This table gives calculated values of the lattice thermal conductivity at 300 K and density for 10 crystals of two elements, obtained with PBEsol in VASP.

| crystal | lattice thermal conductivity at 300 K (W/(m K)) | density (g/cm³) |
|---|---|---|
| BP (R-3m) | 362.8 | 3.0 |
| AlN (P4_2/mnm) | 214.9 | 3.1 |
| B6As (R-3m) | 131.7 | 3.6 |
| Si7Ge (I-42m) | 48.9 | 2.7 |
| Si4Ge (C2/m) | 46.4 | 3.0 |
| CaTe (rock salt) | 10.2 | 4.5 |
| GeO2 (I-42d) | 10.1 | 3.6 |
| Li2Te (antifluorite) | 8.6 | 3.5 |
| GeO2 (P3_121) | 6.2 | 4.3 |
| La2Se3 (P-3m1) | 1.3 | 5.9 |

The lattice thermal conductivity at 300 K is highest for BP (362.8 W/(m K)) and lowest for La2Se3 (1.3 W/(m K)). There is a general tendency for the density to be lower where the lattice thermal conductivity at 300 K is higher. The tendency does not hold for AlN and Si7Ge. The lattice thermal conductivity at 300 K of AlN, 214.9 W/(m K), is higher than that of Si7Ge, 48.9 W/(m K), but its density, 3.1 g/cm³, is higher than the 2.7 g/cm³ of Si7Ge.